The following effective electron mass and effective hole mass of 18 crystals of three elements come from calculations I ran in CP2K 2026.2 with PBE. I took the structures from an earlier relaxation at the PBEsol level.

```
crystal	structure	electron mass (mₑ)	hole mass (mₑ)
Rb4HCl3	P4/mmm	0.51	1.930
HgPtO2	P2_1/c	1.33	0.862
Na2PtH4	I4/mmm	0.51	2.464
Si2P2O	Cmc2_1	0.42	0.716
GaInN2	Cm	0.07	0.190
Hf2SiN4	Imma	0.35	0.599
SnSiO4	P321	0.50	1.494
Zn3CdO4	Cm	0.09	0.255
ScIn2N3	P-3m1	0.16	0.411
ZrCdO3	R3c	0.42	2.316
Au2BiS3	P2_1/c	1.08	0.778
Al7InN8	P3m1	0.48	0.795
Sc3InN4	C2/m	0.37	0.432
Al6GaSb7	I-4m2	0.16	0.160
Mg3CdO4	Pm	0.29	1.188
Y3In2N5	R-3m	0.32	0.440
Al2InAs3	Cm	0.08	0.203
MgZn3Se4	Pm	0.12	0.311
```

The effective electron mass is largest for HgPtO2 and smallest for GaInN2. I see a general tendency for effective hole mass and effective electron mass to increase together.

The tendency does not hold for ZrCdO3 and Au2BiS3. Although ZrCdO3 has the larger effective hole mass, 2.316 mₑ compared with 0.778 mₑ, its effective electron mass of 0.42 mₑ is smaller than the 1.08 mₑ of Au2BiS3. There is a further exception in my results. For Mg3CdO4 I obtain an effective hole mass of 1.188 mₑ and an effective electron mass of 0.29 mₑ, whereas for Si2P2O the values are 0.716 mₑ and 0.42 mₑ. So Mg3CdO4 has the larger effective hole mass, yet its effective electron mass is smaller than that of Si2P2O.